**Screening of sheets that contain tungsten: mean nearest-neighbour distance and layer spacing**

Listed below are the mean nearest-neighbour distance and layer spacing of 12 sheets that contain tungsten, as obtained from calculations at the PET-MAD-S 1.6+D3(BJ) level with UPET 0.3.1.

```
crystal         form  mean nearest-neighbour distance (Å)  layer spacing (Å)
WS2         2 layers                               2.4084             6.1462
W2MoSeS5    2 layers                               2.4157             6.2111
W3SeS5      2 layers                               2.4185             6.2198
WMoSeS3     3 layers                               2.4225             6.2236
W4TeS7      2 layers                               2.4293             6.4427
W2Mo2Se3S5  2 layers                               2.4300             6.3161
W3Se2S4     2 layers                               2.4304             6.2839
WMoSe2S2    3 layers                               2.4436             6.2967
WSeS        3 layers                               2.4502             6.3388
WMoSe4      3 layers                               2.5217             6.5925
WSe2        2 layers                               2.5297             6.6229
WTeSe       4 layers                               2.6024             6.7748
```

On the whole, a larger layer spacing is accompanied by a larger mean nearest-neighbour distance. An exception is W4TeS7. Its layer spacing (6.4427 Å) is larger than that of WMoSe2S2 (6.2967 Å), yet its mean nearest-neighbour distance, 2.4293 Å, is smaller than the 2.4436 Å of WMoSe2S2. Of all entries, WTeSe has the largest mean nearest-neighbour distance and WS2 the smallest mean nearest-neighbour distance, at 2.6024 Å and 2.4084 Å respectively.